# The electron affinity, minimum direct gap and ionisation energy of films with (001) faces from calculation

The table lists the electron affinity, minimum direct gap and ionisation energy of 12 films with (001) faces, calculated with PBE in GPAW 26.7.0 with local orbitals. The crystal structures had been relaxed beforehand with PBEsol.

| crystal | crystal structure | film | electron affinity (eV) | minimum direct gap (eV) | ionisation energy (eV) |
|---|---|---|---|---|---|
| SiO2(001) | – | 9 Å, O at the surface | 3.8 | 4.05 | 7.803 |
| CaTiO3(001) | Pnma | 5.3 Å | 3.0 | 3.14 | 6.035 |
| TeO2(001) | P4_32_12 | 11.2 Å | 2.6 | 3.03 | 5.590 |
| Si5Se2O8(001) | – | 9 Å, Se at the surface | 3.5 | 2.65 | 6.133 |
| ZnO(001) | rock salt | 6.4 Å | 4.3 | 2.26 | 5.101 |
| TiO2(001) | I4_1/amd | 11.9 Å | 4.9 | 1.70 | 6.156 |
| Ge(001) | diamond | 8.5 Å, H-capped | 3.3 | 1.38 | 4.703 |
| Ta3N5(001) | – | 10 Å, Ta at the surface | 3.7 | 1.28 | 4.750 |
| Ta2NbN5(001) | – | 10 Å, Nb at the surface | 3.6 | 1.27 | 4.666 |
| Ta2VN5(001) | – | 10 Å, V at the surface | 4.6 | 0.96 | 5.497 |
| PbSe(001) | rock salt | 12.2 Å | 3.3 | 0.95 | 4.263 |
| Ta2SbN5(001) | – | 10 Å, Sb at the surface | 4.4 | 0.65 | 4.939 |

Crystals with a higher ionisation energy tend to have a larger minimum direct gap as well. Compared with TeO2(001), TiO2(001) has a higher ionisation energy (6.156 eV against 5.590 eV) but a smaller minimum direct gap (1.70 eV against 3.03 eV), contrary to the trend. The same irregularity appears for Ta2VN5(001) relative to Ge(001): a higher ionisation energy of 5.497 eV, compared with 4.703 eV, goes with a smaller minimum direct gap of 0.96 eV, compared with 1.38 eV. The smallest minimum direct gap, 0.65 eV, belongs to Ta2SbN5(001), and the largest, 4.05 eV, to SiO2(001).